# Computed density, minimum optical phonon frequency and maximum zone-centre phonon frequency without LO shift for a set of crystals that contain copper

Calculated values of the density, minimum optical phonon frequency and maximum zone-centre phonon frequency without LO shift are presented for 12 crystals that contain copper. The calculations were carried out with UPET 0.3.1 at the PET-OMat-S level.

```
crystal               density (g/cm³)  min. optical phonon at Γ (cm⁻¹)  max. phonon at Γ, no LO shift (cm⁻¹)
CuAu (P4/mmm)                   14.53                            147.1                                 187.7
Sc2CuSiN4 (P-6m2)                4.18                            110.2                                 630.2
NiCu5Sn2 (Pm)                    9.03                             95.4                                 223.3
AlNiCu2 (P2/m)                   7.34                             95.3                                 327.8
Al5Cu4Pt (C2/m)                  6.73                             89.1                                 369.0
AlGaCu2Rh2Ru2 (P4mm)             9.79                             87.8                                 303.2
TaCu3S4 (P-43m)                  4.91                             82.3                                 411.5
Al3CuPd3Pt (P4mm)                9.53                             63.6                                 308.4
Cu3Pt2 (P6_3/mmc)               11.96                             43.2                                 204.7
ZnCuIN (R3m)                     6.50                            -67.0                                 320.5
CuRh (Cmmm)                     10.33                            -74.6                                 244.6
AlCoCu (Imma)                    6.54                            -76.2                                 407.0
```

The minimum optical phonon frequency is highest for CuAu, at 147.1 cm⁻¹, and lowest for AlCoCu, at -76.2 cm⁻¹. Comparison of the maximum zone-centre phonon frequency without LO shift with the minimum optical phonon frequency reveals no consistent trend across these crystals. For TaCu3S4 and AlCoCu, the maximum zone-centre phonon frequency without LO shift differs only slightly (411.5 cm⁻¹ versus 407.0 cm⁻¹), while the minimum optical phonon frequency differs clearly (82.3 cm⁻¹ versus -76.2 cm⁻¹).

Imaginary phonon frequencies appear in the table as negative values. Their occurrence demonstrates that the structure is not stable in the form considered. Calculations of this sort leave open whether every crystal here can be made, and some remain purely theoretical.